### Calculated minimum direct gap, surface energy and ionisation energy of films with (010) faces that contain sulfur

This table covers 6 films with (010) faces that contain sulfur. The columns give minimum direct gap, surface energy and ionisation energy, calculated with PBE in VASP.

| crystal | crystal structure | film | minimum direct gap (eV) | surface energy (J/m²) | ionisation energy (eV) |
|---|---|---|---|---|---|
| SnPb2SeS2(010) | Cm | 6.4 Å | 0.87 | 0.37 | 4.483 |
| Pb6SeS5(010) | C2/m | 12.8 Å | 1.15 | 0.28 | 4.592 |
| Zn6Se5S(010) | Cm | 18.1 Å | 1.57 | 0.31 | 5.731 |
| Zn4CdTeS4(010) | R3m | 8.0 Å | 1.68 | 0.22 | 5.547 |
| Zn3HgS4(010) | Cm | 7.9 Å | 1.92 | 0.25 | 6.051 |
| AlAgSeS(010) | Cc | 4.2 Å | 2.97 | 0.27 | 6.200 |

A higher ionisation energy mostly goes with a larger minimum direct gap. Compare Zn6Se5S(010) and Zn4CdTeS4(010). For Zn6Se5S(010), the ionisation energy is 5.731 eV, for Zn4CdTeS4(010) it is 5.547 eV. So the ionisation energy of Zn6Se5S(010) is higher. But the minimum direct gap of Zn6Se5S(010), 1.57 eV, is smaller than that of Zn4CdTeS4(010), 1.68 eV.